We calculated the volumes per atom of 12 crystals of space group Pa-3 with PET-OMat-S, using UPET. The results are listed below. The mean atomic mass is not a calculated result. It follows directly from the formula.

| crystal | volume per atom (Å³) | mean atomic mass (u) |
|---|---|---|
| IrTe2 | 23.32 | 149.1 |
| PdAs2 | 18.68 | 85.4 |
| MgO2 | 9.81 | 18.8 |
| MnTe2 | 21.42 | 103.4 |
| PtTe2 | 24.87 | 150.1 |
| WTe2 | 25.31 | 146.3 |
| MgTe2 | 29.97 | 93.2 |
| AuHO2 | 9.72 | 57.5 |
| MnS2 | 13.64 | 39.7 |
| HfO2 | 11.56 | 70.2 |
| CdS2 | 21.95 | 58.8 |
| TiO2 | 9.80 | 26.6 |

Crystals with a higher mean atomic mass mostly have a larger volume per atom as well. The tendency does not hold for IrTe2 and MgTe2. Although IrTe2 has a higher mean atomic mass (149.1 u against 93.2 u), its volume per atom of 23.32 Å³ is smaller than the 29.97 Å³ of MgTe2. MgTe2 has the largest volume per atom in the table, 29.97 Å³, and AuHO2 has the smallest volume per atom, 9.72 Å³.